# Exercise: net spin moments per atom for a set of crystals of space group P3m1 that contain sulfur

For this exercise, the net spin moments per atom of 10 crystals of space group P3m1 that contain sulfur were calculated with rev-vdW-DF2, using VASP 6.6.1, and collected in the table below. The structures used here had first been relaxed with a different method, PBE+D3(BJ). We obtained the mean atomic mass from the formula of each crystal, not from the calculations.

| crystal | net moment per atom (μB) | mean atomic mass (u) |
|---|---|---|
| ReWSeS3 | 0.04 | 90.87 |
| VWSe2S2 | 0.13 | 76.14 |
| NbReW2S8 | 0.01 | 75.27 |
| VReSeS3 | 0.13 | 68.72 |
| NbFeW2S8 | 0.11 | 64.41 |
| NbMnW2S8 | 0.09 | 64.33 |
| NbVW2S8 | 0.07 | 64.00 |
| Ti2ReWS8 | 0.04 | 60.19 |
| TiReMo2S8 | 0.04 | 56.87 |
| VMoSeS3 | 0.13 | 53.67 |

Knowing the net spin moment per atom of a crystal in this set did not tell us much about its mean atomic mass. The 4 crystals that contain vanadium had a mean net spin moment per atom of 0.12 μB, against 0.06 μB for the rest.